For 14 point defects in crystals that contain sulfur, the maximum shift of a host atom and maximum gap near the Fermi level were calculated with r2SCAN using VASP and are given below.

```
crystal    crystal structure                                               defect  max. shift of a host atom (Å)  max. gap near the Fermi level (eV)
Mg3Zn5S8                  Pm           Zn vacancy (site 5 of 5), cell of 31 atoms                           0.20                               2.571
LiHS                  Pmc2_1                    Li interstitial, cell of 25 atoms                           0.75                               2.523
Zn3CdSeS3               P3m1                         Se vacancy, cell of 31 atoms                           0.55                               1.848
AgGaS2                 I-42d                         Ag vacancy, cell of 31 atoms                           0.14                               1.711
MgCd2S3                 P3m1           S vacancy (next to 4 Cd), cell of 23 atoms                           0.65                               1.626
NaCrS2                  R-3m                         Cr vacancy, cell of 27 atoms                           0.17                               1.301
ZnGaPS                   R3m                         Ga vacancy, cell of 27 atoms                           0.18                               1.260
ZnHgS2                  P3m1                         Hg vacancy, cell of 35 atoms                           0.30                               1.089
MgSc2S4               spinel                   Mg-on-S antisite, cell of 28 atoms                           1.97                               0.954
CdHgS2                 P-4m2                   Hg-on-S antisite, cell of 32 atoms                           0.55                               0.950
SnSeS                     C2  Sn vacancy (next to 2 S and 4 Se), cell of 23 atoms                           1.41                               0.801
ZrSnS4                  Imma                     H interstitial, cell of 25 atoms                           0.19                               0.713
Cd2HgS3                 P3m1    Hg-on-Cd antisite (site 2 of 2), cell of 24 atoms                           0.02                               0.637
MgSn2Se2S              P-3m1                         Mg vacancy, cell of 23 atoms                           0.31                               0.349
```

In the present data, the maximum gap near the Fermi level and the maximum shift of a host atom are not related in any evident way. Although the maximum gap near the Fermi level is almost equal for the Mg-on-S antisite in MgSc2S4 (0.954 eV) and the Hg-on-S antisite in CdHgS2 (0.950 eV), the maximum shift of a host atom differs markedly, being 1.97 Å and 0.55 Å respectively.